So we have 12 films that contain cadmium. For each, the table shows the minimum direct gap, electron affinity and surface energy, calculated with PBE. The code was Quantum ESPRESSO 7.5.

| crystal | crystal structure | film | minimum direct gap (eV) | electron affinity (eV) | surface energy (J/m²) |
|---|---|---|---|---|---|
| ZnCd2Te3(11-20) | P3m1 | 6.8 Å | 1.522 | 3.760 | 0.21 |
| MgCd3O4(010) | Cm | 8.9 Å | 0.968 | 4.796 | 0.78 |
| Cd5Te4S(11-20) | R3m | 6.9 Å | 1.444 | 3.946 | 0.21 |
| CdF2(111) | fluorite | 9.5 Å | 3.330 | 5.237 | 0.32 |
| CdPb3S4(11-20) | R-3m | 4.2 Å | 2.097 | 2.977 | 0.14 |
| ZnCdSe2(11-20) | P3m1 | 6.3 Å | 1.881 | 3.968 | 0.24 |
| Cd4Se3S(010) | Cm | 6.5 Å | 1.748 | 4.130 | 0.27 |
| Zn3Cd2TeSe4(100) | Imm2 | 8.5 Å | 1.410 | 4.093 | 0.24 |
| Cd3TeS2(11-20) | P-3m1 | 4.0 Å | 2.126 | 3.718 | 0.08 |
| CdSnTe3(11-20) | R3m | 4.4 Å | 1.173 | 3.944 | 0.02 |
| CdTe(110) | zinc blende | 9.3 Å | 1.363 | 3.947 | 0.20 |
| ZnCd2SeS2(11-20) | P3m1 | 8.3 Å | 1.675 | 4.248 | 0.32 |

Now compare the electron affinity with the surface energy. A larger electron affinity mostly comes with a higher surface energy. But look at CdSnTe3(11-20) and CdPb3S4(11-20). CdSnTe3(11-20) has the larger electron affinity, 3.944 eV against 2.977 eV. Yet its surface energy is lower: 0.02 J/m² against 0.14 J/m².